## Computed values for crystals that contain gallium: mean nearest-neighbour distance, formation energy and density

For 11 crystals that contain gallium we have calculated the mean nearest-neighbour distance, formation energy and density with rev-vdW-DF2, using VASP, and the results are collected in the following table. Unlike the other columns, the mean atomic mass is not calculated but follows from the formula alone.

| crystal | mean nearest-neighbour distance (Å) | formation energy (eV/atom) | density (g/cm³) | mean atomic mass (u) |
|---|---|---|---|---|
| Ga2GeTe4 (R3m) | 2.80 | -0.17 | 6.324 | 103 |
| GaGeBi3Te7 (P3m1) | 3.01 | -0.18 | 7.258 | 139 |
| Ga4P3 (R-3m) | 2.51 | -0.08 | 4.999 | 53 |
| GaGeSbTe4 (R3m) | 2.92 | -0.12 | 6.359 | 111 |
| Ga2PCl (R3m) | 2.47 | -0.39 | 3.357 | 51 |
| Ga2SbI (P-6m2) | 2.79 | -0.11 | 4.732 | 97 |
| GaTlTeSe (R3m) | 2.70 | -0.22 | 6.515 | 120 |
| Ga2PBr (P-6m2) | 2.54 | -0.27 | 3.478 | 63 |
| GaIn7Te4Se4 (Pm) | 2.71 | -0.37 | 5.444 | 106 |
| Ga4Sb3P (P-43m) | 2.53 | -0.15 | 5.193 | 84 |
| Ga2GeBi2Te7 (P-3m1) | 2.95 | -0.16 | 7.000 | 127 |

The highest density in the table belongs to GaGeBi3Te7 (7.258 g/cm³), the lowest to Ga2PCl (3.357 g/cm³). As a broad tendency, the crystals with the higher mean atomic mass are also those with the higher density, but the tendency admits exceptions. Compare Ga2SbI with Ga4P3. The mean atomic mass is 97 u for Ga2SbI and 53 u for Ga4P3, so that of Ga2SbI is higher. Even so, the density of Ga2SbI, 4.732 g/cm³, is lower than that of Ga4P3, 4.999 g/cm³. The atoms of Ga2SbI are heavier than those of Ga4P3, yet Ga2SbI is less dense. The explanation is that each atom takes up more room, 34.045 Å³ against 17.644 Å³, and since density is mean atomic mass over volume per atom, the volume wins. Averaged over the 6 crystals that contain tellurium, the density comes to 6.483 g/cm³, compared with 4.352 g/cm³ for the rest.